How crystals of space group Pmmm that contain arsenic compare: lattice parameter a and lattice parameter b

We calculated the lattice parameter a and lattice parameter b of 6 crystals of space group Pmmm that contain arsenic. The method was LDA, and the program was VASP. The results fill the table below. The mean atomic mass is bookkeeping. It follows from the formula of each crystal.

| crystal | a (Å) | mean atomic mass (u) | b (Å) |
|---|---|---|---|
| Li5MoAsPN | 3.9256 | 27.84 | 5.25 |
| Sc2ZrAs2Se2 | 5.2930 | 69.85 | 5.31 |
| LiAlPbAs2 | 3.6974 | 78.19 | 4.61 |
| AlCuPbAs2 | 3.5484 | 89.51 | 4.97 |
| AlAgPbAs2 | 3.6867 | 98.38 | 4.86 |
| AlAuPbAs2 | 3.6912 | 116.20 | 4.98 |

Sort the crystals by mean atomic mass, and the lattice parameter a mostly falls as you go. Not every crystal fits. AlAuPbAs2 has a higher mean atomic mass than AlCuPbAs2, 116.20 u against 89.51 u. Yet its lattice parameter a is larger, 3.6912 Å against 3.5484 Å. Look at AlCuPbAs2 3.5484 Å, AlAgPbAs2 3.6867 Å, AlAuPbAs2 3.6912 Å. Only one element changes, down a single group, and the lattice parameter a goes up every time.